### Calculated mean nearest-neighbour distance, maximum zone-centre phonon frequency without LO shift and lattice parameter c of crystals with the hcp structure

For 10 crystals with the hcp structure, the table gives the mean nearest-neighbour distance, maximum zone-centre phonon frequency without LO shift and lattice parameter c as calculated with PBE in CP2K 2026.2.

| crystal | mean nearest-neighbour distance (Å) | max. phonon at Γ, no LO shift (cm⁻¹) | c (Å) |
|---|---|---|---|
| Pb | 3.55 | 65.46 | 5.86 |
| Ru | 2.67 | 252.95 | 4.31 |
| Pt | 2.77 | 171.84 | 4.75 |
| Rh | 2.70 | 239.97 | 4.39 |
| Cu | 2.58 | 225.15 | 4.22 |
| Sc | 3.22 | 224.33 | 5.17 |
| W | 2.77 | 211.98 | 4.95 |
| Rb | 5.03 | 46.08 | 8.40 |
| Os | 2.69 | 218.24 | 4.34 |
| Cs | 5.48 | 36.13 | 8.89 |

The table places Ru at one end of the maximum zone-centre phonon frequency without LO shift range, with 252.95 cm⁻¹, and Cs at the other, with 36.13 cm⁻¹. In most cases, a larger mean nearest-neighbour distance goes together with a lower maximum zone-centre phonon frequency without LO shift. Compare Sc with Pt: Sc has the larger mean nearest-neighbour distance, 3.22 Å against 2.77 Å, while its maximum zone-centre phonon frequency without LO shift of 224.33 cm⁻¹ is higher than the 171.84 cm⁻¹ of Pt.